### Distance to the site's neighbours and maximum atomic spin moment for a set of iron-doped crystals

The entries in the table are the distance to the site's neighbours and maximum atomic spin moment of 18 iron-doped crystals, computed with PBE in the unnamed plane-wave code.

\begin{tabular}{lrrrr}
\hline
crystal & crystal structure & defect & mean distance to neighbours (Å) & max. spin moment of an atom (μB) \\
\hline
Cs2MnTe2 & C2/c & Fe-doped, cell of 30 atoms & 2.69 & 4.108 \\
Ni3Pt2 & C2/m & Fe-doped, cell of 30 atoms & 2.63 & 3.032 \\
Al2CoNi & Heusler & Fe-doped, cell of 32 atoms & 2.49 & 0.833 \\
NiPdSi & P-62m & Fe-doped, cell of 27 atoms & 2.33 & 1.503 \\
Al3BN4 & Cmc2\_1 & Fe-doped, cell of 48 atoms & 1.94 & 3.279 \\
MnS & R-3m & Fe-doped, cell of 28 atoms & 2.52 & 4.075 \\
Al10WMo & P312 & Fe-doped, cell of 48 atoms & 2.74 & 2.291 \\
V2AlO4 & I4\_1/amd & Fe-doped, cell of 28 atoms & 2.12 & 3.254 \\
Mn2AlB2 & Cmmm & Fe-doped, cell of 25 atoms & 2.14 & 1.313 \\
Al2CuIr & Cmme & Fe-doped, cell of 32 atoms & 2.70 & 2.811 \\
Co3Mo & P6\_3/mmc & Fe-doped, cell of 24 atoms & 2.53 & 0.504 \\
VPt3 & Cu3Au type & Fe-doped, cell of 32 atoms & 2.78 & 3.332 \\
Ti3Al2Mo3C4 & P3m1 & Fe-doped, cell of 48 atoms & 1.99 & 1.426 \\
Si3GeO8 & Immm & Fe-doped, cell of 36 atoms & 1.88 & 1.459 \\
Bi2Te & P-3m1 & Fe-doped, cell of 36 atoms & 2.83 & 2.583 \\
Li2MgMn3O8 & R-3m & Fe-doped, cell of 28 atoms & 1.91 & 2.461 \\
CoPdO2 & R-3m & Fe-doped, cell of 28 atoms & 1.92 & 0.962 \\
GaAlN2 & P3m1 & Fe-doped, cell of 32 atoms & 1.97 & 3.443 \\
\hline
\end{tabular}

The maximum atomic spin moment does not follow the distance to the site's neighbours in any recognisable way here.